**Volume per atom and band gap computed for crystals that contain thallium**

We calculated the volume per atom and band gap of 13 crystals that contain thallium with AM05, using SIESTA, and the results are collected in the following table.

```
crystal             volume per atom (Å³)  band gap (eV)
Li4Tl2CS (R-3m)                     18.2          0.000
Li4Tl2SeC (R-3m)                    19.0          0.000
Sr2TlAgO4 (P4/mmm)                  19.2          0.000
YTlAu2 (Heusler)                    21.0          0.000
LiTl (Fd-3m)                        22.1          0.000
TlCd (P4/mmm)                       25.4          0.000
ScTlSe2 (R-3m)                      25.7          0.548
LuTlSe2 (R-3m)                      27.5          0.998
YTlSe2 (R-3m)                       28.5          1.212
TiTlPSe5 (C2/m)                     28.8          0.797
Ti2Tl2AsPSe10 (Cm)                  29.1          0.720
TlAsCl4 (Cmmm)                      31.2          1.024
SrTl2PbI6 (C2/m)                    41.2          2.344
```

Among the crystals considered, SrTl2PbI6 has the largest volume per atom (41.2 Å³) and Li4Tl2CS the smallest (18.2 Å³). For most of the crystals, a larger band gap goes together with a larger volume per atom. One departure from the trend involves LuTlSe2 and Ti2Tl2AsPSe10: LuTlSe2 has the larger band gap of the two (0.998 eV versus 0.720 eV) but the smaller volume per atom (27.5 Å³ versus 29.1 Å³).